Crystals with the Heusler structure: Fermi velocity, density of states near the Fermi level and lattice parameter a

Calculations with AM05 in SIESTA provide the Fermi velocity, density of states near the Fermi level and lattice parameter a of the 11 crystals with the Heusler structure shown in the table below.

| crystal | mean Fermi velocity (×10⁵ m/s) | DOS within 0.2 eV of the Fermi level (states/eV per atom) | a (Å) |
|---|---|---|---|
| LiCu2Ge | 10.9 | 0.23 | 5.805 |
| Al2NiAg | 10.8 | 0.23 | 6.039 |
| Cu2AgGe | 10.4 | 0.23 | 6.067 |
| CaCdAu2 | 9.6 | 0.37 | 6.864 |
| YTlAu2 | 8.9 | 0.41 | 6.947 |
| MgCu2Ge | 7.4 | 0.25 | 6.088 |
| Ni2CuSn | 6.1 | 0.55 | 5.906 |
| MnCo2Si | 4.9 | 0.32 | 5.561 |
| MnInNi2 | 4.5 | 0.68 | 5.979 |
| TiZn2Pd | 3.2 | 0.49 | 6.048 |
| AlRu2Mo | 2.3 | 1.11 | 6.061 |

A higher density of states near the Fermi level is, for the most part, accompanied by a lower Fermi velocity. One departure concerns CaCdAu2 and MgCu2Ge. With a density of states near the Fermi level of 0.37 states/eV per atom, CaCdAu2 exceeds MgCu2Ge (0.25 states/eV per atom), while its Fermi velocity, at 9.6 ×10⁵ m/s, is higher than that of MgCu2Ge, at 7.4 ×10⁵ m/s.